Maximum shift of a host atom, defect formation energy and outward shift of the neighbours of point defects in crystals that contain hafnium

For 16 point defects in crystals that contain hafnium, maximum shift of a host atom, defect formation energy and outward shift of the neighbours were calculated with PET-OMat-S in UPET 0.3.1 and are tabulated below.

```
crystal,crystal structure,defect,max. shift of a host atom (Å),defect formation energy (eV),mean outward shift of neighbours (Å)
HfPbO3,Pbam,"Pb vacancy (8-fold site), cell of 39 atoms",0.48,3.756,0.143
Hf2Al3Cu,R-3m,"Al-on-Cu antisite, cell of 24 atoms",0.09,-0.116,0.081
Hf2Ta3C5,C2/m,"C vacancy (next to 3 Hf and 3 Ta), cell of 29 atoms",0.10,0.880,0.079
ZrHfC2,R-3m,"C vacancy (next to 6 Zr), cell of 31 atoms",0.07,1.312,0.066
HfTi5W2C8,C2/m,"Ti vacancy (site 1 of 3), cell of 31 atoms",0.10,6.436,0.053
HfPdSi,Pnma,"Pd-on-Si antisite, cell of 24 atoms",0.16,1.288,0.043
Zr3HfN4,I4/mmm,"Zr-on-Hf antisite, cell of 32 atoms",0.04,-0.040,0.041
SrHfSb2Te2,P4mm,"Te-on-Sb antisite, cell of 24 atoms",0.04,-0.189,0.029
HfTiNb2N4,Pmm2,"N vacancy (next to 2 Hf, 2 Nb and 2 Ti), cell of 31 atoms",0.06,2.728,0.023
ZrHf2CN2,Imm2,"N-on-C antisite, cell of 30 atoms",0.02,-1.449,0.018
YZrHf2,Pmm2,"Hf-on-Zr antisite, cell of 32 atoms",0.01,0.023,-0.009
ZrHfW4,F-43m,"W-on-Hf antisite, cell of 24 atoms",0.02,1.538,-0.020
HfMoN2,P-6m2,"N vacancy (next to 3 Hf and 2 Mo), cell of 31 atoms",0.09,2.485,-0.049
HfGe2,Cmcm,"Ge vacancy (8-fold site), cell of 29 atoms",0.20,0.255,-0.063
ZrHfSe4,R-3m,"Se vacancy (next to 1 Hf, 3 Se and 3 Zr), cell of 23 atoms",0.68,0.505,-0.195
ZrHf2S6,–,"Zr vacancy, sheet, cell of 35 atoms",0.79,6.983,-0.280
```

The outward shift of the neighbours is largest for the Pb vacancy in HfPbO3, at 0.143 Å, and smallest for the Zr vacancy in ZrHf2S6, at −0.280 Å. The maximum shift of a host atom appears unrelated to the outward shift of the neighbours within this set.

Defect energies are for neutral defects, with atoms exchanged with the pure elements.